### Calculated surface energy, mean nearest-neighbour distance and minimum direct gap for a set of films that contain zinc

For 11 films that contain zinc, surface energy, mean nearest-neighbour distance and minimum direct gap were calculated with r2SCAN in VASP and are tabulated below.

| crystal | crystal structure | film | surface energy (J/m²) | mean nearest-neighbour distance (Å) | minimum direct gap (eV) |
|---|---|---|---|---|---|
| ZnCdHgTe3(11-20) | P3m1 | 6.7 Å | 0.23 | 2.70 | 1.585 |
| ZnCd4Te4Se(11-20) | R3m | 4.5 Å | 0.23 | 2.66 | 2.382 |
| Zn2HgTe3(11-20) | P3m1 | 6.6 Å | 0.25 | 2.64 | 1.679 |
| Zn3Te2Se(11-20) | P3m1 | 4.3 Å | 0.26 | 2.48 | 2.885 |
| Zn2TeSe(11-20) | P3m1 | 6.3 Å | 0.30 | 2.45 | 2.595 |
| SrZnAsF(100) | P4/nmm | 8.1 Å | 0.76 | 2.43 | 1.421 |
| ZnSe(110) | zinc blende | 11.9 Å | 0.42 | 2.41 | 2.249 |
| MgZnSe2(110) | I-42d | 4.1 Å | 0.40 | 2.40 | 3.306 |
| Zn3SeS2(11-20) | P3m1 | 7.7 Å | 0.47 | 2.30 | 2.797 |
| MgZn2O3(010) | Imm2 | 9.7 Å | 1.18 | 1.92 | 2.291 |
| ZnSiN2(11-20) | P3m1 | 4.6 Å | 1.51 | 1.75 | 1.438 |

The mean surface energy is 0.25 J/m² for the 5 crystals that contain tellurium and 0.79 J/m² for all others. Crystals with a higher surface energy mostly have a smaller mean nearest-neighbour distance. Compared with MgZnSe2(110), SrZnAsF(100) has a higher surface energy, 0.76 J/m² against 0.40 J/m², but a larger mean nearest-neighbour distance, 2.43 Å against 2.40 Å.